Calculated values of the c-axis product of resistivity and mean free path, c-axis Drude plasma energy and longitudinal speed of sound are reported here for 6 crystals of space group P3m1. All calculations were carried out in VASP at the PBEsol level.

```
crystal   c-axis product of resistivity and mean free path (×10⁻¹⁶ Ω m²)  c-axis Drude plasma energy (eV)  longitudinal speed of sound (km/s)
TaNb2CN2                                                          34.298                             2.14                                 7.6
NbVN2                                                             15.942                             3.19                                 7.0
TaSiC2                                                            11.650                             4.06                                 6.6
TaNbC                                                             24.324                             3.20                                 6.0
AlCuAgIr                                                          11.629                             5.80                                 4.8
In3NiAg                                                           20.125                             4.57                                 3.9
```

The highest longitudinal speed of sound in the table is found for TaNb2CN2 (7.6 km/s), the lowest for In3NiAg (3.9 km/s). A tendency is seen for the longitudinal speed of sound to fall as the c-axis Drude plasma energy rises: a higher c-axis Drude plasma energy mostly goes with a lower longitudinal speed of sound.

Against the trend, a higher c-axis Drude plasma energy is found for TaSiC2 than for TaNbC (4.06 eV and 3.20 eV), whereas the longitudinal speed of sound of TaSiC2 is higher: 6.6 km/s, compared with 6.0 km/s. The mean longitudinal speed of sound is 6.9 km/s for the 3 crystals that contain niobium and 5.1 km/s for all others.